### A comparison of elastic constant C11 and heat capacity at 300 K in crystals of space group I-42d

The 8 crystals of space group I-42d considered here were each calculated with PET-OMAD-S, using UPET 0.3.1, and their elastic constant C11 and heat capacity at 300 K are collected in the table.

| crystal | C11 (GPa) | isobaric heat capacity at 300 K (J/(K·mol of atoms)) |
|---|---|---|
| GaInN2 | 214.65 | 18.9 |
| BeSnP2 | 116.17 | 20.5 |
| AlCuSe2 | 91.79 | 23.1 |
| In2AsP | 83.73 | 23.3 |
| GaCuSe2 | 88.81 | 23.8 |
| GaAgSe2 | 73.38 | 24.0 |
| InCuSe2 | 74.34 | 24.0 |
| TlCuSe2 | 67.55 | 24.3 |

On the whole, a higher heat capacity at 300 K is accompanied by a lower elastic constant C11. An exception is GaCuSe2. Its heat capacity at 300 K (23.8 J/(K·mol of atoms)) is higher than that of In2AsP (23.3 J/(K·mol of atoms)), yet its elastic constant C11, 88.81 GPa, is higher than the 83.73 GPa of In2AsP. Among the crystals in the table, GaInN2 has the highest elastic constant C11, at 214.65 GPa, and TlCuSe2 has the lowest elastic constant C11, at 67.55 GPa.